We calculated the density, mean nearest-neighbour distance and formation energy of 13 crystals of space group C2 that contain oxygen with SevenNet-l3i5 as implemented in SevenNet, and the table that follows reports the values obtained. No calculation was needed for the mean atomic mass, which is obtained directly from the chemical formula.

| crystal | density (g/cm³) | mean nearest-neighbour distance (Å) | formation energy (eV/atom) | mean atomic mass (u) |
|---|---|---|---|---|
| Si3GeO8 | 2.555 | 1.64 | −2.50 | 24 |
| Si2GeO6 | 3.039 | 1.64 | −2.39 | 25 |
| YAlSi2O7 | 3.807 | 1.71 | −3.01 | 26 |
| Si4GeSnO12 | 3.229 | 1.66 | −2.33 | 28 |
| SiGeS2O2 | 2.773 | 1.86 | −1.28 | 33 |
| Cu2As2O7 | 4.455 | 1.75 | −0.90 | 35 |
| Li2Ta2SiGeO10 | 5.212 | 1.80 | −2.54 | 40 |
| HfSi2Ge2Sn3O16 | 6.589 | 1.80 | −2.03 | 41 |
| SiSn3O8 | 5.295 | 1.91 | −1.75 | 43 |
| Y2TaNbO8 | 6.309 | 1.98 | −3.17 | 48 |
| YTiTa2O8 | 7.275 | 1.97 | −2.97 | 52 |
| LaLuNb2O8 | 6.569 | 1.98 | −3.09 | 52 |
| Au2AsPO8 | 5.469 | 1.71 | −1.00 | 52 |

A general tendency emerges from the data, in that a higher density is usually found in crystals with a higher mean atomic mass. An exception to the trend appears when Au2AsPO8 is compared with HfSi2Ge2Sn3O16. The mean atomic mass of Au2AsPO8, 52 u, is higher than that of HfSi2Ge2Sn3O16, 41 u, and still its density is lower, 5.469 g/cm³ against 6.589 g/cm³.

Although its atoms are heavier, Au2AsPO8 is the less dense of the two, because they take up more room: the volume per atom is 15.884 Å³, against 10.417 Å³ for HfSi2Ge2Sn3O16. As density is the mean atomic mass divided by the volume per atom, the larger volume accounts for the result. In the results for SiGeS2O2 and YAlSi2O7, the expected ordering is broken once more, as the density of SiGeS2O2, 2.773 g/cm³, is lower than the 3.807 g/cm³ of YAlSi2O7, even though SiGeS2O2 has the higher mean atomic mass, with 33 u compared with 26 u. That SiGeS2O2 is less dense than YAlSi2O7 even though its atoms are heavier is explained by the room they occupy, with a volume per atom of 19.644 Å³ against 11.264 Å³. Density being mean atomic mass divided by volume per atom, the larger volume outweighs the greater mass. The density spans a range from 2.555 g/cm³ for Si3GeO8 up to 7.275 g/cm³ for YTiTa2O8.